### Band gaps of crystals that contain strontium

Below you'll find 9 crystals that contain strontium with their band gaps. These are calculated values. The method was PBE, run in FLEUR. The structures were not relaxed with the method used here. That step was done with PBEsol. The mean atomic mass is simply taken from the composition.

| crystal | band gap (eV) | mean atomic mass (u) |
|---|---|---|
| SrMg2Bi2 (P-3m1) | 0.6 | 111 |
| SrZrZn4Sb4 (P2/m) | 0.0 | 93 |
| SrMg2Sb2 (P-3m1) | 0.9 | 76 |
| SrHfCO (P3m1) | 1.5 | 74 |
| SrCa (CsCl type) | 0.0 | 64 |
| SrNi5 (P6/mmm) | 0.0 | 64 |
| Sr2NbRuO6 (I4/m) | 0.0 | 47 |
| Sr2TiMnO6 (Fm-3m) | 1.0 | 37 |
| SrCaH4 (P4/nmm) | 0.4 | 22 |

Averaged over the 3 crystals that contain oxygen, the band gap is 0.8 eV. For the rest it is 0.3 eV. In this set, the band gap doesn't follow the mean atomic mass in any clear direction.